The calculations used PET-OMAD-S as implemented in UPET 0.3.1. They were carried out for 11 crystals of space group Pm-3m that contain nitrogen. The table gives the resulting density and lattice parameter a. The column of mean atomic mass was not calculated. It is derived from each formula.

```
crystal  density (g/cm³)  mean atomic mass (u)  a (Å)
Zn3GaN             6.629                  56.0   4.12
Zn3SbN             7.352                  66.4   4.22
TiGa3N4            6.832                  39.1   4.24
Al3InN4            5.446                  31.5   4.25
YAl3N4             4.559                  28.2   4.35
ZrW3N4            13.972                  87.3   4.36
Sc3NbN4            5.472                  35.5   4.42
ZrNb3N4            8.208                  53.2   4.42
ZrHf3N4           12.359                  85.3   4.51
In4AsN3            7.779                  72.0   4.97
Al4As3N            4.520                  43.3   5.03
```

Al4As3N has the largest lattice parameter a of the table, 5.03 Å. Zn3GaN has the smallest, 4.12 Å. Sorting the crystals by mean atomic mass does not put them in any clear order of lattice parameter a.